Computed mean nearest-neighbour distance and density of crystals of three elements

We calculated mean nearest-neighbour distance and density for 9 crystals of three elements. The runs used PET-OMat-S in UPET. Results are in the table. Mean atomic mass is included for reference. It is derived from the formula alone.

```
crystal   structure  mean atomic mass (u)  mean nearest-neighbour distance (Å)  density (g/cm³)
Mg3AsP         Pmm2                    36                                 2.63            2.550
ScZrN2         Pmmn                    41                                 2.27            5.771
CoNi3Si4         Pm                    43                                 2.28            5.996
Y5AlN6        P-6m2                    46                                 2.22            4.715
NiPdB2       Pmn2_1                    47                                 1.97            8.276
Al3CuAg        P3m1                    50                                 2.53            5.059
Mg2TeS        P-4m2                    52                                 2.58            3.057
MgFeSe2          Cm                    60                                 2.50            3.942
ScZr3N         Cmcm                    67                                 2.40            5.720
```

The density of NiPdB2 is the highest in the set (8.276 g/cm³). The density of Mg3AsP is the lowest (2.550 g/cm³). The trend is negative. Crystals whose mean nearest-neighbour distance is larger usually show a lower density. An exception: CoNi3Si4 has a larger mean nearest-neighbour distance than Y5AlN6 (2.28 Å, 2.22 Å), but a higher density (5.996 g/cm³, 4.715 g/cm³). The 3 crystals that contain magnesium have a mean density of 3.183 g/cm³. The others average 5.923 g/cm³.